Surface energy and mean nearest-neighbour distance in films with (100) faces

We calculated the surface energy and mean nearest-neighbour distance of 8 films with (100) faces. The method was SevenNet-0. The program was SevenNet. The results are collected in the table below.

```
crystal         crystal structure    film  surface energy (J/m²)  mean nearest-neighbour distance (Å)
TiO2(100)                    C2/m  11.8 Å                  0.694                                1.856
Ca4Bi2O(100)               I4/mmm   9.4 Å                  0.534                                2.698
Ni2SiGe(100)               Pmn2_1   5.1 Å                  1.266                                2.289
Y3Al2(100)               P4_2/mnm  16.5 Å                  0.906                                2.997
Co6Ru(100)                   C2/m  11.7 Å                  2.398                                2.441
FeNi(100)                    C2/m   8.3 Å                  1.733                                2.454
Sr2ZrTiO6(100)               I4/m  11.2 Å                  0.915                                2.068
Al2O3(100)                   C2/m   5.7 Å                  0.554                                1.798
```

Sorting the crystals by surface energy does not sort them by mean nearest-neighbour distance. No clear link between the two appears here. Look at Y3Al2(100) and Sr2ZrTiO6(100). They nearly share the same surface energy: 0.906 J/m² against 0.915 J/m². But the mean nearest-neighbour distance of Y3Al2(100) is 2.997 Å, while that of Sr2ZrTiO6(100) is 2.068 Å.